## Screening of crystals of four elements: formation energy and minimum direct gap

For each of 10 crystals of four elements, the formation energy and minimum direct gap given in the table were obtained from r2SCAN calculations carried out with GPAW 26.7.0.

```
crystal      structure  formation energy (eV/atom)  minimum direct gap (eV)
YMg2NbO6            Cc                      -3.109                    3.933
Ba2CaB2O6         R-3m                      -3.071                    4.982
TaAlPb2O6        Fm-3m                      -2.411                    3.174
Zn2BeTeS2         Imm2                      -0.811                    1.945
Al5InSb4As2       P3m1                      -0.344                    0.720
SiGeSnTe6           Cc                      -0.032                    0.677
KYHf2O6           Amm2                      -3.466                    4.987
AlInCd2O5     P6_3/mmc                      -1.619                    0.728
La2ScAl3O9        Cmmm                      -3.421                    2.872
LuGe3H3O6          R3m                      -1.445                    2.572
```

With a minimum direct gap of 4.987 eV, KYHf2O6 stands at the top of the set. SiGeSnTe6 stands at the bottom, with 0.677 eV. For most pairs of crystals in the table, the one with the larger minimum direct gap has the lower formation energy. An exception is Ba2CaB2O6. Its minimum direct gap (4.982 eV) is larger than that of La2ScAl3O9 (2.872 eV), yet its formation energy, -3.071 eV/atom, is higher than the -3.421 eV/atom of La2ScAl3O9. The 7 crystals that contain oxygen have a mean minimum direct gap of 3.321 eV, compared with 1.114 eV for the remaining ones.